Density of states near the Fermi level and work function for a set of films with (0001) faces

Here we consider 6 films with (0001) faces and report their density of states near the Fermi level and work function, which were calculated at the PBEsol level with VASP 6.6.1. All calculations start from crystal structures that were first relaxed with PBE.

```
crystal,crystal structure,film,DOS within 0.2 eV of the Fermi level (states/eV per atom),work function (eV)
Lu(0001),hcp,10.9 Å,2.326,3.433
NbAlC2(0001),–,"9 Å, Al at the surface",0.267,5.000
TaSi2(0001),P6_222,4.4 Å,0.611,4.429
TiW4(0001),R-3m,4.6 Å,1.342,3.911
ZnPd3(0001),P6_3/mmc,9.0 Å,1.078,4.990
Fe3CoPt(0001),–,"8 Å, Pt at the surface",0.887,4.920
```

Among these crystals, NbAlC2(0001) has the largest work function, at 5.000 eV, while Lu(0001) has the smallest, at 3.433 eV. On the whole, the work function is smaller where the density of states near the Fermi level is higher, although the trend is not strict. Not every pair follows this pattern. Although ZnPd3(0001) has a higher density of states near the Fermi level than TaSi2(0001), 1.078 states/eV per atom versus 0.611 states/eV per atom, its work function of 4.990 eV is larger than that of TaSi2(0001), which is 4.429 eV.